## Computed shear modulus and band gap for a set of crystals that contain lithium

The table lists the shear modulus and band gap of 6 crystals that contain lithium, all calculated with r2SCAN in VASP.

| crystal | shear modulus (GPa) | band gap (eV) |
|---|---|---|
| Li4IBr3 (Pm-3m) | 14.5 | 5.656 |
| Li4I3Br (Pm-3m) | 15.7 | 4.904 |
| Li2IBr (P4/mmm) | 16.6 | 5.243 |
| Li3Pb (Fm-3m) | 18.1 | 0.000 |
| Li3Ge (Fm-3m) | 25.0 | 0.000 |
| Li6BiAs (P4/mmm) | 28.6 | 0.864 |

The highest shear modulus belongs to Li6BiAs (28.6 GPa), the lowest shear modulus to Li4IBr3 (14.5 GPa). There is a tendency for the shear modulus to be lower in crystals whose band gap is larger. Compare Li6BiAs with Li3Pb: a larger band gap for Li6BiAs (0.864 eV against 0.000 eV) comes with a higher shear modulus (28.6 GPa against 18.1 GPa). The 3 crystals that contain bromine have a mean shear modulus of 15.6 GPa, the others one of 23.9 GPa.